Listed here are 9 crystals that contain antimony and their Young's modulus and transverse speed of sound, each value calculated by UPET 0.3.1 with PET-OMat-S.

```
crystal      structure  Young's modulus (GPa)  transverse speed of sound (km/s)
AlGaIn2Sb4        Pmm2                  55.37                              2.07
In6SbAs5          P3m1                  60.05                              2.10
In5Sb2AsP2          Cm                  62.80                              2.19
MnCoSb           I-4m2                 114.31                              2.31
AlGa3Sb3P          R3m                  76.82                              2.54
Al2Ga3SbAs4        R3m                  90.70                              2.83
GaPb2SbO6       P4/mmm                 200.07                              2.97
Al5Sb2As2P          Cm                  89.57                              3.12
ZrTi3Co4Sb4      P-43m                 188.20                              3.14
```

Transverse speed of sound spans from 2.07 km/s for AlGaIn2Sb4 to 3.14 km/s for ZrTi3Co4Sb4. On the whole, transverse speed of sound follows Young's modulus: the higher the Young's modulus, the higher the transverse speed of sound, with exceptions.

One exception: the Young's modulus of MnCoSb is higher than that of Al5Sb2As2P, 114.31 GPa against 89.57 GPa, yet its transverse speed of sound, 2.31 km/s, is lower than 3.12 km/s. The 3 crystals that contain indium have a mean transverse speed of sound of 2.12 km/s, the rest 2.82 km/s.